Table of lattice parameter a and maximum zone-centre phonon frequency without LO shift for crystals with the fluorite structure

Listed here are 9 crystals with the fluorite structure with their lattice parameter a and maximum zone-centre phonon frequency without LO shift. These are calculated values, obtained with PET-OMat-S in UPET 0.3.1, not measurements.

```
crystal   a (Å)  max. phonon at Γ, no LO shift (cm⁻¹)
NbH2     4.5793                                1284.0
HfH2     4.7196                                1213.1
ZrH2     4.8071                                1211.4
LuN2     5.3570                                 395.9
TiSi2    5.9378                                 308.0
NbAl2    6.2508                                 277.8
BaF2     6.2816                                 235.5
NiGe2    5.7261                                 198.6
IrSn2    6.4321                                 139.3
```

- The highest maximum zone-centre phonon frequency without LO shift in the table belongs to NbH2 (1284.0 cm⁻¹). The lowest maximum zone-centre phonon frequency without LO shift belongs to IrSn2 (139.3 cm⁻¹).
- The lattice parameter a and the maximum zone-centre phonon frequency without LO shift tend to run in opposite directions here. Where the lattice parameter a is larger, the maximum zone-centre phonon frequency without LO shift is mostly lower.
- Compare NbAl2 with NiGe2: the lattice parameter a of NbAl2 is larger (6.2508 Å against 5.7261 Å), while its maximum zone-centre phonon frequency without LO shift is higher (277.8 cm⁻¹ against 198.6 cm⁻¹). This runs against the tendency.
- The 3 crystals that contain hydrogen have a mean maximum zone-centre phonon frequency without LO shift of 1236.2 cm⁻¹. For the others the mean is 259.2 cm⁻¹.